This table covers 7 films with (0001) faces. For each one it gives the minimum direct gap, ionisation energy and mean nearest-neighbour distance. We calculated these with PBE+D3(BJ), using CP2K.

```json
[
  {"crystal": "SiO2(0001)", "crystal structure": "P3_221", "film": "5.5 Å", "minimum direct gap (eV)": 3.79, "ionisation energy (eV)": 8.5, "mean nearest-neighbour distance (Å)": 1.579},
  {"crystal": "GeO2(0001)", "crystal structure": "P3_121", "film": "9.6 Å", "minimum direct gap (eV)": 3.60, "ionisation energy (eV)": 8.2, "mean nearest-neighbour distance (Å)": 1.751},
  {"crystal": "AlGaO3(0001)", "crystal structure": "R-3", "film": "8.8 Å", "minimum direct gap (eV)": 3.53, "ionisation energy (eV)": 6.6, "mean nearest-neighbour distance (Å)": 1.870},
  {"crystal": "Si3N4(0001)", "crystal structure": "P6_3/m", "film": "5.9 Å", "minimum direct gap (eV)": 2.59, "ionisation energy (eV)": 6.4, "mean nearest-neighbour distance (Å)": 1.665},
  {"crystal": "SnO2(0001)", "crystal structure": "P3_121", "film": "10.4 Å", "minimum direct gap (eV)": 1.57, "ionisation energy (eV)": 7.2, "mean nearest-neighbour distance (Å)": 1.965},
  {"crystal": "In2O3(0001)", "crystal structure": "R-3c", "film": "9.8 Å", "minimum direct gap (eV)": 1.31, "ionisation energy (eV)": 6.5, "mean nearest-neighbour distance (Å)": 2.107},
  {"crystal": "Ge3N4(0001)", "crystal structure": "P6_3/m", "film": "4.7 Å", "minimum direct gap (eV)": 0.32, "ionisation energy (eV)": 6.2, "mean nearest-neighbour distance (Å)": 1.806}
]
```

SiO2(0001) has the highest ionisation energy in the table, at 8.5 eV. Ge3N4(0001) has the lowest ionisation energy, at 6.2 eV. In most cases, a higher ionisation energy goes with a larger minimum direct gap. There may be exceptions. The trend does not hold for SnO2(0001) and AlGaO3(0001). SnO2(0001) has an ionisation energy of 7.2 eV and AlGaO3(0001) one of 6.6 eV. Still, the minimum direct gap of SnO2(0001) is smaller: 1.57 eV against 3.53 eV.